We calculated the formation energy, minimum direct gap and volume per atom of 9 crystals of space group R-3c that contain oxygen with PBE, using Quantum ESPRESSO. The table shows the results.

| crystal | formation energy (eV/atom) | minimum direct gap (eV) | volume per atom (Å³) |
|---|---|---|---|
| Rb3CuO2 | -0.985 | 1.46 | 24.5 |
| CdSiO3 | -1.814 | 2.44 | 9.5 |
| YBO3 | -2.238 | 3.56 | 8.5 |
| Ca4PdO6 | -2.293 | 1.77 | 13.0 |
| LiNbO3 | -2.555 | 2.63 | 10.9 |
| LaAlO3 | -3.274 | 4.10 | 11.2 |
| YAlO3 | -3.275 | 5.11 | 10.4 |
| La2O3 | -3.374 | 4.05 | 17.9 |
| Y2O3 | -3.542 | 4.64 | 14.8 |

The volume per atom ranges from 8.5 Å³ for YBO3 to 24.5 Å³ for Rb3CuO2. For these crystals, knowing the formation energy says little about the volume per atom.